Crystals that contain oxygen and their volume per atom, density and density of states near the Fermi level

This table holds the volume per atom, density and density of states near the Fermi level of 9 crystals that contain oxygen. The numbers come from N12 calculations run in VASP.

| crystal | structure | volume per atom (Å³) | density (g/cm³) | DOS within 0.2 eV of the Fermi level (states/eV per atom) |
|---|---|---|---|---|
| Pb2SO | Pmma | 21.29 | 9.016 | 0.037 |
| As2SeO2 | I4/mmm | 13.77 | 6.288 | 0.056 |
| BaGeO3 | cubic perovskite | 11.85 | 7.230 | 0.186 |
| BaCu3O4 | Cmmm | 14.82 | 5.488 | 0.323 |
| Ca2LiRuO6 | I4/m | 10.85 | 4.348 | 0.446 |
| Sr2LiRuO6 | I4/m | 11.75 | 5.362 | 0.523 |
| VO2 | rutile | 9.55 | 4.806 | 0.544 |
| Ba2LiRuO6 | Fm-3m | 12.79 | 6.217 | 0.587 |
| BeCu3O4 | P-43m | 9.83 | 5.569 | 0.692 |

Of all crystals in the table, Pb2SO has the highest density (9.016 g/cm³). Ca2LiRuO6 has the lowest density (4.348 g/cm³). Compare the volume per atom and density columns. Mostly, where the volume per atom is larger, the density is higher too.

Not all crystals follow it. BaCu3O4 has a larger volume per atom than BaGeO3, 14.82 Å³ versus 11.85 Å³. Its density, however, is lower: 5.488 g/cm³ versus 7.230 g/cm³. There is a further exception. Sr2LiRuO6 has a larger volume per atom than BeCu3O4, 11.75 Å³ against 9.83 Å³. Its density, however, is lower. The values are 5.362 g/cm³ for Sr2LiRuO6 and 5.569 g/cm³ for BeCu3O4. Take the mean atomic mass in u. Divide it by the volume per atom in Å³. Multiply by 1.6605. This gives the density in g/cm³. Similar volume per atom does not mean similar density. BaGeO3 has 11.85 Å³ and Sr2LiRuO6 has 11.75 Å³. But the density is 7.230 g/cm³ for BaGeO3 and 5.362 g/cm³ for Sr2LiRuO6.